Calculations with r2SCAN in VASP 6.6.1 gave the mean nearest-neighbour distance, formation energy and density of 14 crystals that contain titanium. The table shows the results. The mean atomic mass is not a calculated result. It follows from the formula.

| crystal | structure | mean nearest-neighbour distance (Å) | mean atomic mass (u) | formation energy (eV/atom) | density (g/cm³) |
|---|---|---|---|---|---|
| TiVO4 | Pnc2 | 1.88 | 27.1 | -2.98 | 4.524 |
| ZrTiGe2O6 | I4mm | 1.95 | 38.0 | -2.39 | 4.710 |
| NaLaTi2O6 | P4/mmm | 2.08 | 35.4 | -3.38 | 5.019 |
| KLaTi2O6 | Pmm2 | 2.10 | 37.0 | -3.38 | 5.130 |
| HfTiSi2O8 | P2 | 1.81 | 34.2 | -3.13 | 5.433 |
| Ti3Nb3Al2C4 | P3m1 | 2.26 | 43.7 | -0.81 | 5.546 |
| TiRuO4 | P-42_1m | 1.93 | 35.5 | -2.23 | 5.625 |
| SrLaTi2O6 | I-42m | 2.10 | 41.8 | -3.56 | 5.747 |
| HfTi6N7 | I4/mmm | 2.10 | 40.3 | -1.97 | 6.769 |
| TiRuW2O8 | Cm | 1.94 | 53.7 | -2.13 | 7.782 |
| Hf2TiSnO8 | I-42m | 1.97 | 54.3 | -3.17 | 8.314 |
| Zr2HfTiN4 | C2/m | 2.22 | 58.1 | -1.97 | 8.507 |
| Ti2TaPd3SiGe2 | Pm | 2.52 | 85.5 | -0.66 | 9.216 |
| TiTa2Ru3 | P4/mmm | 2.70 | 118.8 | -0.51 | 12.885 |

The density ranges from 4.524 g/cm³ for TiVO4 to 12.885 g/cm³ for TiTa2Ru3. The density and the mean atomic mass tend to rise together. A higher density usually goes with a higher mean atomic mass.

An exception is HfTiSi2O8. Its density of 5.433 g/cm³ is higher than the 4.710 g/cm³ of ZrTiGe2O6. Its mean atomic mass of 34.2 u is lower than the 38.0 u of ZrTiGe2O6. More room per atom explains why ZrTiGe2O6 is less dense than HfTiSi2O8. The volume per atom is 13.408 Å³ for ZrTiGe2O6 and 10.455 Å³ for HfTiSi2O8. This outweighs the heavier atoms of ZrTiGe2O6. The 9 crystals that contain oxygen have a mean density of 5.809 g/cm³. The others have a mean of 8.585 g/cm³.